## Computed values: net spin moment per atom and density of states near the Fermi level of films that contain iron

Below you will find 18 films that contain iron. Their net spin moment per atom and density of states near the Fermi level were calculated with LDA, and SIESTA 5.4.2 was the program used. Before these calculations, the crystal structures had been relaxed with PBE.

| crystal | crystal structure | film | net moment per atom (μB) | DOS within 0.2 eV of the Fermi level (states/eV per atom) |
|---|---|---|---|---|
| Ta9Fe2(111) | – | 10 Å, Fe at the surface | 0.19 | 1.4 |
| MnFeNi2(110) | P4/mmm | 3.7 Å | 2.04 | 1.0 |
| FeTe(10-10) | NiAs type | 3.6 Å | 1.21 | 1.8 |
| Fe2Co3Pt(100) | – | 8 Å, Pt at the surface | 1.85 | 1.2 |
| Fe3Ni2Pt(100) | Cmmm | 3.7 Å | 1.78 | 1.1 |
| FeNi(10-10) | R-3m | 4.4 Å | 1.77 | 1.2 |
| Fe2CoNi(010) | Cm | 5.0 Å | 1.96 | 1.2 |
| Fe2O3(0001) | R-3c | 8.9 Å | 1.08 | 1.1 |
| Fe2CoPd(110) | P4/mmm | 5.8 Å | 1.98 | 0.8 |
| AlFe(110) | – | 8 Å, Al at the surface | 0.69 | 1.1 |
| Fe3Ni2(0001) | R-3m | 4.1 Å | 1.97 | 1.2 |
| MnFeTe2(10-10) | P-3m1 | 10.8 Å | 1.33 | 1.0 |
| FeNi3(111) | Cu3Au type | 6.1 Å | 1.25 | 1.0 |
| Fe2Ni3(001) | Immm | 19.0 Å | 1.45 | 1.0 |
| Fe3Co2Pt(110) | P4/mmm | 5.9 Å | 2.09 | 0.9 |
| Fe2NiNO(110) | I4mm | 4.0 Å | 1.14 | 0.9 |
| Fe2CoPt(010) | Immm | 6.4 Å | 1.99 | 1.1 |
| Fe2As(100) | P4/nmm | 7.3 Å | 1.52 | 1.1 |

A first guess might be that net spin moment per atom and density of states near the Fermi level go together, but in this table they show no clear relation. A quick scan shows that the net spin moment per atom ranges from 0.19 μB for Ta9Fe2(111) up to 2.09 μB for Fe3Co2Pt(110). If we average separately, the 5 crystals that contain cobalt reach a mean net spin moment per atom of 1.97 μB, and the rest reach 1.34 μB.